**Calculated electron affinity, band gap and ionisation energy of films that contain aluminium**

The table below lists the electron affinity, band gap and ionisation energy of 11 films that contain aluminium. All values were calculated with HSE06@PBE using GPAW. Relaxation of the crystal structures had been carried out with r2SCAN before the present calculations were made.

| crystal | crystal structure | film | electron affinity (eV) | band gap (eV) | ionisation energy (eV) |
|---|---|---|---|---|---|
| AlIn2Sb3(100) | I-4m2 | 6.9 Å | 4.29 | 0.7 | 5.0 |
| InAlSb2(11-20) | R3m | 4.5 Å | 3.50 | 1.8 | 5.3 |
| AlGaBAs3(11-20) | P3m1 | 7.7 Å | 3.99 | 1.4 | 5.4 |
| AlSb(110) | zinc blende | 4.4 Å | 3.42 | 2.1 | 5.5 |
| Al4SbAs3(010) | Cm | 6.2 Å | 4.76 | 0.9 | 5.6 |
| Al2InAs3(11-20) | P3m1 | 6.2 Å | 4.55 | 1.1 | 5.7 |
| Al2In3As3P2(010) | Cm | 8.3 Å | 3.76 | 1.9 | 5.7 |
| Ga3AlAs4(11-20) | P3m1 | 6.0 Å | 4.22 | 1.5 | 5.8 |
| Al2GaAs2P(010) | Imm2 | 5.9 Å | 4.62 | 1.2 | 5.8 |
| AlGa2N3(100) | Cmc2_1 | 4.7 Å | 3.67 | 2.7 | 6.4 |
| AlN(110) | zinc blende | 10.8 Å | 2.59 | 3.9 | 6.5 |

Of all entries, the band gap of AlN(110) is the largest, with 3.9 eV. The band gap of AlIn2Sb3(100) is the smallest, with 0.7 eV. As a rule, though not without exceptions, the crystals with the larger electron affinities are those with the smaller band gaps.

The tendency does not hold for Al2GaAs2P(010) and AlIn2Sb3(100). Here Al2GaAs2P(010) has the larger electron affinity (4.62 eV, against 4.29 eV for AlIn2Sb3(100)), but its band gap, 1.2 eV, is larger than the 0.7 eV found for AlIn2Sb3(100). When the 6 crystals that contain arsenic are taken separately, their band gaps average 1.3 eV. The other crystals average 2.2 eV.